All entries in the table below, the maximum atomic spin moment and gap between filled and empty levels of 9 point defects in crystals that contain nitrogen, are results of calculations with r2SCAN+D4 performed in VASP 6.6.1. These calculations start from structures previously relaxed with r2SCAN.

| crystal | crystal structure | defect | max. spin moment of an atom (μB) | gap between filled and empty levels (eV) |
|---|---|---|---|---|
| Al2InN3 | P3m1 | Cd-doped, cell of 36 atoms | 0.400 | 0.05 |
| BaSi6N8 | Imm2 | 12.5% C | 0.338 | 0.61 |
| Al3B5N8 | Cm | B vacancy (site 4 of 5), cell of 31 atoms | 0.524 | 0.29 |
| Al2GaIn3N6 | Cm | N interstitial, cell of 25 atoms | 0.402 | 0.71 |
| BN | wurtzite | Se-doped, cell of 48 atoms | 0.346 | 0.00 |
| Al3Ga2In3N8 | Pm | 6.25% C | 0.328 | 0.40 |
| LiSi2N3 | Cmc2_1 | H interstitial, cell of 37 atoms | 0.058 | 1.49 |
| AlIn3N4 | Pm | C-doped, cell of 32 atoms | 0.291 | 0.15 |
| SiN2 | Pa-3 | Sb-doped, cell of 24 atoms | 0.238 | 0.21 |

The maximum atomic spin moment spans a range from 0.058 μB for the H interstitial in LiSi2N3 to 0.524 μB for the B vacancy in Al3B5N8. Knowing the gap between filled and empty levels of a crystal here tells us little about its maximum atomic spin moment, since the two do not appear to be related in any clear way. Averaged over the 3 crystals that contain silicon, the maximum atomic spin moment is 0.211 μB, compared with 0.382 μB for the remaining ones.